The table below lists the gap between filled and empty levels and maximum atomic spin moment of 7 point defects in crystals that contain hafnium, which I calculated with r2SCAN+rVV10 in VASP 6.6.1. Before these calculations, the structures had been relaxed with another method, namely PBEsol.

| crystal | crystal structure | defect | gap between filled and empty levels (eV) | max. spin moment of an atom (μB) |
|---|---|---|---|---|
| ZrHfGe2O8 | I-4 | N-doped, cell of 24 atoms | 1.664 | 0.57 |
| ZrHfO4 | I4_1/a | Li interstitial, cell of 25 atoms | 0.393 | 0.16 |
| HfO2 | Pca2_1 | 25% Nb | 0.159 | 0.75 |
| ZrHfSi2O8 | I-4m2 | Si vacancy (site 2 of 2), cell of 35 atoms | 0.073 | 0.76 |
| ZrHf2SnO8 | Pmmm | Hf vacancy (site 2 of 2), cell of 23 atoms | 0.031 | 0.65 |
| HfTiO4 | P2_1 | Hf vacancy, cell of 23 atoms | 0.000 | 0.73 |
| Ba2HfTiO6 | Fm-3m | Ba vacancy, cell of 29 atoms | 0.000 | 0.14 |

In this set, the gap between filled and empty levels and the maximum atomic spin moment appear to vary independently of each other.